Calculations with PBEsol in SIESTA gave the density of states near the Fermi level and net spin moment per atom shown here. The table contains 9 crystals that contain vanadium. The crystal structures had been relaxed with PBE+D3(BJ) before these calculations. The mean atomic mass follows directly from the formula of each crystal.

| crystal | structure | mean atomic mass (u) | DOS within 0.2 eV of the Fermi level (states/eV per atom) | net moment per atom (μB) |
|---|---|---|---|---|
| VWS4 | P-6m2 | 60.5 | 0.41 | 0.07 |
| VSn2Se2S4 | P3m1 | 63.8 | 0.32 | 0.11 |
| VMoS4 | P-6m2 | 45.9 | 0.34 | 0.12 |
| VSn2Se4S2 | C2/m | 74.3 | 0.58 | 0.12 |
| ZrHfVSe6 | P3m1 | 88.3 | 0.33 | 0.12 |
| ZrHfVTe6 | P3m1 | 120.7 | 0.49 | 0.14 |
| VSnTe4 | P3m1 | 113.3 | 0.74 | 0.26 |
| V2Se3S | P3m1 | 61.8 | 0.42 | 0.27 |
| VClO | Pmmn | 34.1 | 0.80 | 0.67 |

The density of states near the Fermi level ranges from 0.32 states/eV per atom for VSn2Se2S4 to 0.80 states/eV per atom for VClO. Crystals with a higher density of states near the Fermi level mostly have a larger net spin moment per atom as well. This is a tendency, and exceptions occur.

VWS4 and ZrHfVSe6 form an exception. The density of states near the Fermi level of VWS4 is 0.41 states/eV per atom, against 0.33 states/eV per atom for ZrHfVSe6. The net spin moment per atom of VWS4 is 0.07 μB, which is smaller than the 0.12 μB of ZrHfVSe6. Another exception is the pair of VSn2Se4S2 and V2Se3S. VSn2Se4S2 has the higher density of states near the Fermi level, with 0.58 states/eV per atom against 0.42 states/eV per atom. Yet the net spin moment per atom of VSn2Se4S2 is smaller, with 0.12 μB against 0.27 μB. The mean density of states near the Fermi level is 0.41 states/eV per atom for the 5 crystals that contain sulfur. It is 0.59 states/eV per atom for the remaining crystals.